# Calculated mean nearest-neighbour distance, bulk modulus and Young's modulus of crystals of space group Pmc2_1

We ran MACE-MPA-0 calculations in MACE on 7 crystals of space group Pmc2_1 and collected their mean nearest-neighbour distance, bulk modulus and Young's modulus in the table below.

```json
[
  {"crystal": "MnRuP2", "mean nearest-neighbour distance (Å)": 2.3016, "bulk modulus (GPa)": 206.19, "Young's modulus (GPa)": 304},
  {"crystal": "VIrSi2", "mean nearest-neighbour distance (Å)": 2.3468, "bulk modulus (GPa)": 173.76, "Young's modulus (GPa)": 103},
  {"crystal": "TiIrSi2", "mean nearest-neighbour distance (Å)": 2.3887, "bulk modulus (GPa)": 165.65, "Young's modulus (GPa)": 108},
  {"crystal": "ScNbB2", "mean nearest-neighbour distance (Å)": 2.1293, "bulk modulus (GPa)": 164.98, "Young's modulus (GPa)": 280},
  {"crystal": "CoCuSi2", "mean nearest-neighbour distance (Å)": 2.2902, "bulk modulus (GPa)": 141.15, "Young's modulus (GPa)": 150},
  {"crystal": "MgZnO2", "mean nearest-neighbour distance (Å)": 1.9864, "bulk modulus (GPa)": 125.06, "Young's modulus (GPa)": 117},
  {"crystal": "AlCdNO", "mean nearest-neighbour distance (Å)": 1.9286, "bulk modulus (GPa)": 124.90, "Young's modulus (GPa)": 126}
]
```

- On the whole, the bulk modulus goes up as the mean nearest-neighbour distance goes up. Expect some exceptions.
- Take TiIrSi2 (mean nearest-neighbour distance 2.3887 Å, bulk modulus 165.65 GPa) and MnRuP2 (mean nearest-neighbour distance 2.3016 Å, bulk modulus 206.19 GPa). The first has the larger mean nearest-neighbour distance, but its bulk modulus is lower, which goes against the trend.
- The largest mean nearest-neighbour distance belongs to TiIrSi2, with 2.3887 Å, and the smallest mean nearest-neighbour distance to AlCdNO, with 1.9286 Å.